# Computed minimum direct gaps across crystals that contain bismuth

This table holds calculated minimum direct gaps for 12 crystals that contain bismuth. The method was HSE06, and the program was the unnamed code. Geometry relaxation was done separately, using PBE. The column of mean atomic mass needs no calculation. The formula fixes it.

```
crystal             minimum direct gap (eV)  mean atomic mass (u)
B3BiO6 (C2)                             5.6                  33.7
LiTi2BiO6 (P4/mmm)                      3.8                  40.8
KTi2BiO6 (P4/mmm)                       3.6                  44.0
LiGe2BiO6 (P4/mmm)                      3.4                  45.7
ScBiO3 (R32)                            3.3                  60.4
ScBiO3 (R3c)                            4.3                  60.4
MgSnBi2O6 (Cm)                          4.3                  65.7
NaBiO2 (C2/c)                           2.0                  66.0
Cs4TaBiCl12 (R-3m)                      2.0                  74.8
RbBiO2 (C2/c)                           3.2                  81.6
CsBiO2 (C2/c)                           3.4                  93.5
Au2BiSbS4 (Cc)                          2.3                 106.6
```

Mean atomic mass: 65.7 u for MgSnBi2O6, 66.0 u for NaBiO2. Minimum direct gap: 4.3 eV and 2.0 eV. Close in the first, clearly apart in the second. In most cases, where the mean atomic mass is higher, the minimum direct gap is smaller. Not all pairs follow the trend. MgSnBi2O6 has a higher mean atomic mass than LiGe2BiO6 (65.7 u vs. 45.7 u). Its minimum direct gap is larger, though: 4.3 eV vs. 3.4 eV.